The following table contains density, lattice parameter a, formation energy and shear modulus for 10 crystals of space group P-42m. The values were calculated with MACE at the MACE-MPA-0 level.

| crystal | density (g/cm³) | a (Å) | formation energy (eV/atom) | shear modulus (GPa) |
|---|---|---|---|---|
| AlGaB2N4 | 4.341 | 4.00 | -0.793 | 137.2 |
| ScAl2GaN4 | 3.938 | 4.54 | -1.195 | 84.4 |
| AlGaIn2N4 | 5.959 | 4.70 | -0.425 | 63.2 |
| ScIn6BN8 | 6.279 | 4.83 | -0.173 | 48.7 |
| AlGaB2As4 | 4.679 | 5.15 | -0.015 | 39.4 |
| Ca2ZnCdO4 | 4.112 | 5.18 | -2.125 | 21.4 |
| Si14GeC | 2.599 | 5.35 | 0.096 | 43.2 |
| Zn4TeSeS2 | 4.713 | 5.70 | -0.660 | 25.4 |
| Si6SnPb | 4.197 | 5.72 | 0.206 | 26.6 |
| MgCd3Se2S2 | 4.416 | 6.04 | -0.807 | 14.6 |

Among the crystals listed, AlGaB2N4 has the highest shear modulus, at 137.2 GPa, and MgCd3Se2S2 the lowest, at 14.6 GPa. The shear modulus is mostly lower where the lattice parameter a is larger. Against this trend, the shear modulus of Si6SnPb (26.6 GPa) is higher than that of Ca2ZnCdO4 (21.4 GPa), even though the lattice parameter a of Si6SnPb (5.72 Å) is larger than that of Ca2ZnCdO4 (5.18 Å).